Here are 14 crystals that contain titanium. The columns show band gaps. These are calculated values. The method is HSE06+D3(BJ), and the program is the unnamed code. Before these calculations, the structures were relaxed. The method for that step was PBE. The atomic mass column needs no calculation. The formula fixes it.

| crystal | mean atomic mass (u) | band gap (eV) |
|---|---|---|
| TiSiO4 (F-43m) | 23.3 | 5.7 |
| TiSiO4 (Pmma) | 23.3 | 4.9 |
| TiSiO4 (P4_122) | 23.3 | 5.2 |
| TiSiO4 (R3m) | 23.3 | 5.3 |
| Ti2Si3C5 (P3m1) | 24.0 | 1.7 |
| TiSiC2 (Cm) | 25.0 | 1.7 |
| BaCaTi2O6 (P4/mmm) | 36.9 | 3.2 |
| Zr3TiO8 (Pmm2) | 37.5 | 4.2 |
| Ti2Sn3O10 (Cmmm) | 40.8 | 3.3 |
| BaTiO3 (Amm2) | 46.6 | 3.8 |
| Hf3TiO8 (Pmm2) | 59.3 | 4.2 |
| TiTaN2 (Imm2) | 64.2 | 0.0 |
| TiTaN2 (P-6m2) | 64.2 | 0.0 |
| Hf3TiS8 (Pmm2) | 70.0 | 1.7 |

The band gap and the mean atomic mass tend to move in opposite directions. A larger band gap usually comes with a lower mean atomic mass. Not every pair fits. Hf3TiO8 has the larger band gap, 4.2 eV compared with 1.7 eV for Ti2Si3C5. Its mean atomic mass, 59.3 u, is higher than the 24.0 u of Ti2Si3C5. Split the table into two groups. The 9 crystals that contain oxygen have a mean band gap of 4.4 eV. The rest average 1.0 eV.